For this exercise we take 11 crystals that contain boron and tabulate their elastic constant C44, elastic constant C11 and density. Every value was calculated with PBEsol, using VASP 6.6.1. Whether all of these crystals can actually be made is not something these calculations reveal, and some have so far existed only on paper.

```
crystal            C44 (GPa)  C11 (GPa)  density (g/cm³)
B2PN (R3m)               178        438             3.18
Sc2AlBN4 (P4/mmm)        166        428             3.99
LuYCo6B4 (P6/mmm)        147        417             8.79
GaB2P3 (I-4m2)           114        280             3.62
ScBN2 (P4/mmm)           114        467             3.81
NiB (CsCl type)          107        380             7.46
HfRh3B (Pm-3m)            95        449            12.22
LuRh3B (Pm-3m)            83        405            11.72
Ga2BP3 (I-4m2)            81        202             3.97
GaCu2BS4 (I-42m)          62        147             4.38
LaMgBN (P4/nmm)           59        143             5.07
```

The highest elastic constant C11 in the table belongs to ScBN2, at 467 GPa, and the lowest to LaMgBN, at 143 GPa. The elastic constant C44 and the elastic constant C11 broadly rise together: the crystals with a higher elastic constant C44 are, for the most part, those with a higher elastic constant C11. Compare LuYCo6B4 with HfRh3B. The elastic constant C44 of LuYCo6B4 is higher (147 GPa against 95 GPa), while its elastic constant C11 is lower (417 GPa against 449 GPa).